## Films with (100) faces: work function, density of states near the Fermi level and surface energy

The table below lists the work function, density of states near the Fermi level and surface energy of 11 films with (100) faces, all calculated with PBE in CP2K.

```
crystal	crystal structure	film	work function (eV)	DOS within 0.2 eV of the Fermi level (states/eV per atom)	surface energy (J/m²)
Ag3Sn(100)	Pmmn	7.3 Å	4.36	0.3	0.6
TiAl4Cu(100)	P4/nmm	8.0 Å	3.74	0.5	0.6
NiCu2Sn(100)	Ama2	8.6 Å	4.68	0.5	0.9
Ni3IrSi2Ge2(100)	I4mm	11.6 Å	4.68	0.4	1.0
NbRuO4(100)	Cmmm	9.7 Å	4.91	0.8	1.1
TiCoNiSi6(100)	I4mm	7.3 Å	4.66	0.4	1.4
Pt2Si(100)	I4/mmm	9.8 Å	5.32	0.4	1.6
TaWSi2Ge2(100)	C2/m	8.2 Å	4.28	0.7	1.7
TiTaSi2(100)	Immm	3.6 Å	3.73	1.0	2.1
Ti2Ni2SiGe(100)	Pmn2_1	5.6 Å	4.32	1.3	2.3
CoNiCuMo(100)	I-4m2	7.2 Å	4.68	1.0	2.4
```

The highest density of states near the Fermi level in the table belongs to Ti2Ni2SiGe(100) (1.3 states/eV per atom), while Ag3Sn(100) has the lowest (0.3 states/eV per atom). In general, the density of states near the Fermi level is higher where the surface energy is higher, with some exceptions. A case that does not fit is that of Ni3IrSi2Ge2(100) and TiAl4Cu(100). The surface energy is 1.0 J/m² for Ni3IrSi2Ge2(100) and 0.6 J/m² for TiAl4Cu(100), and the density of states near the Fermi level is 0.4 states/eV per atom and 0.5 states/eV per atom, so the crystal with the higher surface energy here has the lower density of states near the Fermi level.